Young's modulus and minimum optical phonon frequency across crystals of space group Pm that contain phosphorus

Below you'll find 19 crystals of space group Pm that contain phosphorus with their Young's modulus and minimum optical phonon frequency. These are calculated values. The method was PET-OMat-S, run in UPET 0.3.1.

```
crystal      Young's modulus (GPa)  min. optical phonon at Γ (cm⁻¹)
Al3BP2N2                       192                           150.05
B4Sb2AsP                       234                           121.12
Al3GaP2N2                      167                           119.49
Ta2NbMoP4                      228                           108.17
FeNiP                          208                            93.73
Al4B4P3N5                      244                            89.49
Al3InP2N2                      143                            86.27
Ru3W3P2                        239                            82.87
Zr4Sb5P3                        93                            66.78
Al6As5P                        102                            65.45
Al2Ga4P3N3                     147                            64.28
FeMoPbP                        113                            57.78
ScCo3Rh3P4                     152                            57.31
Al4In4P3N5                     135                            56.78
GaB3Sb2AsP                     152                            55.52
AlGa2TlP4                      101                            41.45
In3BP4                          58                            41.01
Ga6Sb3As2P                      81                            40.82
Al2Ga4Sb3P3                     85                            40.39
```

- Al3BP2N2 has the highest minimum optical phonon frequency in the table, at 150.05 cm⁻¹. Al2Ga4Sb3P3 has the lowest, at 40.39 cm⁻¹.
- Crystals with a higher Young's modulus mostly have a higher minimum optical phonon frequency as well. It is a tendency, not a strict rule.
- GaB3Sb2AsP and Zr4Sb5P3 go against this. GaB3Sb2AsP has the higher Young's modulus, 152 GPa against 93 GPa. Yet its minimum optical phonon frequency is lower, 55.52 cm⁻¹ against 66.78 cm⁻¹.